For 10 crystals of three elements, the density and volume per atom were calculated with PBEsol using VASP 6.6.1, and the results are collected in the following table.

```json
[
  {"crystal": "MgHg2O3 (P3m1)", "density (g/cm³)": 8.55, "volume per atom (Å³)": 15.327},
  {"crystal": "Cs3AuGe4 (Pmmn)", "density (g/cm³)": 5.24, "volume per atom (Å³)": 35.132},
  {"crystal": "Co3Pt2Si10 (I4/mmm)", "density (g/cm³)": 6.83, "volume per atom (Å³)": 13.744},
  {"crystal": "V2SiN (P4/mmm)", "density (g/cm³)": 5.25, "volume per atom (Å³)": 11.375},
  {"crystal": "Al5GeSn2 (P3m1)", "density (g/cm³)": 4.18, "volume per atom (Å³)": 22.102},
  {"crystal": "YbNi2Ge2 (I4/mmm)", "density (g/cm³)": 9.28, "volume per atom (Å³)": 15.592},
  {"crystal": "Ni6Si5Ge (Pmm2)", "density (g/cm³)": 6.75, "volume per atom (Å³)": 11.583},
  {"crystal": "LiPbP (P4_2/mmc)", "density (g/cm³)": 5.37, "volume per atom (Å³)": 25.253},
  {"crystal": "Li2CrO2 (P-3m1)", "density (g/cm³)": 3.65, "volume per atom (Å³)": 8.902},
  {"crystal": "InAu6Sb (Pmm2)", "density (g/cm³)": 16.02, "volume per atom (Å³)": 18.374}
]
```

Judging from these values, density and volume per atom are not related in any evident manner. Dividing the mean atomic mass by the volume per atom gives the density. When these are expressed in u and Å³, the result times 1.6605 is the density in g/cm³. Averaged over the 3 crystals that contain silicon, the volume per atom is 12.234 Å³. For the remaining crystals the mean is 20.097 Å³. Cs3AuGe4 has the largest volume per atom in the table, 35.132 Å³, and Li2CrO2 the smallest volume per atom, 8.902 Å³.